# The maximum atomic spin moments of crystals of space group Fm-3m that contain oxygen

My calculations with WC in FLEUR gave the maximum atomic spin moments of the 7 crystals of space group Fm-3m that contain oxygen shown in the table. Before these calculations, I had relaxed the crystal structures with PBEsol. The mean atomic mass follows from the formula of each crystal and was not obtained from the calculations.

| crystal | mean atomic mass (u) | max. spin moment of an atom (μB) |
|---|---|---|
| Ba2TaRuO6 | 65.27 | 0.63 |
| HfRuSn2O6 | 61.30 | 1.19 |
| ZrRuPb2O6 | 70.27 | 1.21 |
| Ba2ZrRuO6 | 56.29 | 1.22 |
| Ba2CoWO6 | 61.34 | 2.61 |
| LaAl2FeO6 | 34.47 | 3.83 |
| SrEuTi2O6 | 43.13 | 6.57 |

Of all the crystals in the table, SrEuTi2O6 has the largest maximum atomic spin moment (6.57 μB) and Ba2TaRuO6 the smallest (0.63 μB). The mean atomic mass and the maximum atomic spin moment mostly move in opposite directions: when the mean atomic mass is higher, the maximum atomic spin moment is usually smaller. An example that breaks the pattern is ZrRuPb2O6 compared with Ba2TaRuO6. Its mean atomic mass (70.27 u) is higher than that of Ba2TaRuO6 (65.27 u), and still its maximum atomic spin moment (1.21 μB) is larger than the 0.63 μB of Ba2TaRuO6. The mean maximum atomic spin moment is 1.06 μB among the 4 crystals that contain ruthenium and 4.34 μB among those that do not.

Not all of these crystals are necessarily possible to make, and calculations like mine cannot show which are. Some exist only on paper.